**Crystals that contain cobalt and their calculated minimum optical phonon frequency, maximum zone-centre phonon frequency without LO shift, density of states near the Fermi level and volume per atom**

r2SCAN calculations with the unnamed code were performed for 6 crystals that contain cobalt, and the resulting minimum optical phonon frequency, maximum zone-centre phonon frequency without LO shift, density of states near the Fermi level and volume per atom are given in the table.

\begin{tabular}{lrrrrr}
\hline
crystal & structure & min. optical phonon at Γ (cm⁻¹) & max. phonon at Γ, no LO shift (cm⁻¹) & DOS within 0.2 eV of the Fermi level (states/eV per atom) & volume per atom (Å³) \\
\hline
CoAuSn & I4/mmm & 72 & 220 & 0.68 & 17.023 \\
ZrTaCo4Si4 & Cmmm & 103 & 549 & 0.40 & 12.844 \\
CoSe & NiAs type & 106 & 215 & 0.76 & 14.385 \\
NbCo6Mo & P-6m2 & 137 & 307 & 0.91 & 11.405 \\
FeCo2 & I4/mmm & 162 & 268 & 0.68 & 11.126 \\
NbCo2Ru & P4/mmm & 166 & 237 & 0.90 & 12.679 \\
\hline
\end{tabular}

In most cases, the minimum optical phonon frequency is lower where the volume per atom is larger. This tendency is not followed by CoSe and ZrTaCo4Si4. Although the volume per atom of CoSe is larger (14.385 Å³ against 12.844 Å³), its minimum optical phonon frequency of 106 cm⁻¹ is higher than the 103 cm⁻¹ of ZrTaCo4Si4.